Computed mean nearest-neighbour distance, band gap and density for a set of crystals that contain antimony

This table gives calculated mean nearest-neighbour distance, band gap and density for 15 crystals that contain antimony. The method is rSCAN, and the program is GPAW 26.7.0.

| crystal | mean nearest-neighbour distance (Å) | band gap (eV) | density (g/cm³) |
|---|---|---|---|
| Na3SbS4 (I-43m) | 2.5651 | 2.444 | 2.876 |
| Ca3SbAs (Pm-3m) | 2.9655 | 0.882 | 3.203 |
| Al4Sb2AsP (P3m1) | 2.5021 | 0.762 | 3.744 |
| AlSb (wurtzite) | 2.6703 | 1.383 | 4.200 |
| B2SbP (P-4m2) | 2.0719 | 0.714 | 4.971 |
| LiZnSb (half-Heusler) | 2.7477 | 1.212 | 5.045 |
| AlIn2SbAs2 (P3m1) | 2.6184 | 0.000 | 5.113 |
| NaTi2SbC (P4/mmm) | 2.3220 | 0.000 | 5.125 |
| Ga2SbAs (P-4m2) | 2.5315 | 0.278 | 5.414 |
| In4Sb2AsP (P3m1) | 2.6805 | 0.000 | 5.423 |
| GaSb (zinc blende) | 2.6528 | 0.455 | 5.532 |
| GaIn2Sb2As (P3m1) | 2.6592 | 0.000 | 5.551 |
| In2SbAs (P3m1) | 2.6945 | 0.000 | 5.595 |
| VFeSb (half-Heusler) | 2.4906 | 0.591 | 7.977 |
| HfRhSb (half-Heusler) | 2.7139 | 1.227 | 10.877 |

The mean nearest-neighbour distance ranges from 2.0719 Å for B2SbP to 2.9655 Å for Ca3SbAs. Sorting by mean nearest-neighbour distance leaves the band gap without a recognisable pattern. The mean nearest-neighbour distance hardly separates Na3SbS4 from Ga2SbAs (2.5651 Å against 2.5315 Å). Their band gaps, 2.444 eV and 0.278 eV, differ clearly.

Calculations of this kind do not show whether all of these crystals can be made. Some of them exist only on paper.